# Mean nearest-neighbour distance and band gap in a set of crystals that contain strontium

This entry holds the mean nearest-neighbour distance and band gap of 10 crystals that contain strontium, as calculated with r2SCAN in the unnamed code.

```
crystal              mean nearest-neighbour distance (Å)  band gap (eV)
Sr2AlGaGe2 (Pmm2)                                  2.784            0.0
SrCd2AsP (P4mm)                                    2.727            1.1
SrCd4 (I4/mmm)                                     2.984            0.0
Sr2CaGa3Si3H3 (R3)                                 2.087            0.6
Sr3MgO4 (P4/mmm)                                   2.306            3.7
SrCd2Si2 (P-3m1)                                   2.776            0.0
Ba2SrZr3O9 (P4/mmm)                                2.258            3.8
SrAlGeH (P3m1)                                     2.118            1.0
SrCu2Sb2 (P4/nmm)                                  2.783            0.0
Sr2NiCuAs2 (P-6m2)                                 2.673            0.0
```

There is a tendency for the band gap to go down as the mean nearest-neighbour distance goes up, with some exceptions. The tendency does not hold for Sr3MgO4 and Sr2CaGa3Si3H3. Although Sr3MgO4 has the larger mean nearest-neighbour distance, 2.306 Å compared with 2.087 Å, its band gap of 3.7 eV is larger than the 0.6 eV of Sr2CaGa3Si3H3.